Computed density, minimum direct gap and lattice parameter a of selected crystals with the rock-salt structure

The following table summarises the density, minimum direct gap and lattice parameter a of 14 crystals with the rock-salt structure, each calculated with PBEsol as implemented in CP2K 2026.2.

```
crystal  density (g/cm³)  minimum direct gap (eV)  a (Å)
KF                 2.557                    6.163   5.32
MgS                2.622                    3.406   5.23
LiF                2.665                    8.953   4.01
NaF                2.755                    6.048   4.66
CaO                3.392                    4.081   4.79
RbI                3.573                    3.677   7.34
CaSe               3.846                    3.098   5.90
AlN                4.052                    5.404   4.07
LiI                4.274                    4.221   5.93
SrSe               4.531                    2.705   6.25
SrTe               4.914                    2.423   6.63
BaSe               4.940                    2.227   6.63
BaO                5.899                    1.902   5.57
GeTe               6.180                    0.271   5.99
```

At the two ends of the range in minimum direct gap are LiF, with 8.953 eV, and GeTe, with 0.271 eV. In most cases, a higher density goes together with a smaller minimum direct gap. AlN is an exception to this trend: its density is higher than that of MgS (4.052 g/cm³ against 2.622 g/cm³), yet its minimum direct gap is larger (5.404 eV against 3.406 eV). The series LiF 8.953 eV, NaF 6.048 eV, KF 6.163 eV differs in a single element, taken from successive rows of one group, yet the minimum direct gap shows no steady trend along it. The 3 crystals that contain fluorine have a mean minimum direct gap of 7.055 eV, compared with 3.038 eV for the remaining crystals. MgS and LiF have nearly the same density (2.622 g/cm³ and 2.665 g/cm³), but their minimum direct gap differs clearly: 3.406 eV for MgS and 8.953 eV for LiF.